Computed longitudinal speed of sound, minimum optical phonon frequency and elastic constant C44 of crystals of four elements

The table lists longitudinal speed of sound, minimum optical phonon frequency and elastic constant C44 for 7 crystals of four elements. I calculated all values with vdW-DF-cx in SIESTA 5.4.2.

| crystal | structure | longitudinal speed of sound (km/s) | min. optical phonon at Γ (cm⁻¹) | C44 (GPa) |
|---|---|---|---|---|
| LiTiAlPd | F-43m | 6.38 | 207.4 | 111 |
| LiZrAlPd | F-43m | 5.98 | 190.3 | 99 |
| LiHfAlPd | F-43m | 5.09 | 165.7 | 105 |
| LiMgPtSn | F-43m | 4.15 | 118.8 | 70 |
| GePbSeS | R3m | 3.96 | 62.5 | 51 |
| Al3CuP2Se2 | P-4m2 | 5.85 | 54.5 | 42 |
| KNaAl2Te4 | I422 | 3.22 | 53.3 | 16 |

Of all entries, LiTiAlPd has the highest longitudinal speed of sound (6.38 km/s) and KNaAl2Te4 the lowest (3.22 km/s). Where the minimum optical phonon frequency is higher, the longitudinal speed of sound is mostly higher as well. Compare LiMgPtSn and Al3CuP2Se2. The minimum optical phonon frequency of LiMgPtSn is higher (118.8 cm⁻¹ against 54.5 cm⁻¹), but its longitudinal speed of sound, 4.15 km/s, is lower than that of Al3CuP2Se2, 5.85 km/s. The 3 crystals that contain palladium have a mean longitudinal speed of sound of 5.82 km/s. The others average 4.29 km/s. The longitudinal speed of sound decreases steadily along LiTiAlPd 6.38 km/s, LiZrAlPd 5.98 km/s, LiHfAlPd 5.09 km/s, where only one element changes, down its group.